Crystals that contain zinc compared by elastic constant C11 and static permittivity

The table collects PBEsol results from the unnamed code for the elastic constant C11 and static permittivity of 13 crystals that contain zinc.

```
crystal            C11 (GPa)  static relative permittivity
Ca2ZnO3 (P-3m1)          208                          22.6
ZnAlGaSe4 (I-4)           62                          10.0
Zn2GaIn3O8 (R-3m)        247                          12.1
MgZn4Te5 (I-4m2)          80                          10.8
Mg3ZnC4N8 (R-3m)         148                          10.9
HfZn2SiO6 (R3)           413                          28.2
ZnGeO3 (R-3)             357                          15.2
HfTiZn2O6 (R3)           325                          36.1
ZnSiO3 (R3c)             511                          24.3
MgZnSiGeP4 (I-4)         118                          12.5
Mg2ZnHgS4 (I-42m)         80                           9.5
ZnBeS2 (I-42d)           133                           8.3
ZnSiO3 (R-3)             431                          13.2
```

In most cases, the crystal with the higher static permittivity also has the higher elastic constant C11. Compared with ZnSiO3 (R-3), HfTiZn2O6 has a higher static permittivity (36.1 against 13.2) but a lower elastic constant C11 (325 GPa against 431 GPa), contrary to the trend. For the 7 crystals that contain oxygen, we find a mean static permittivity of 21.7. The remaining crystals average 10.3.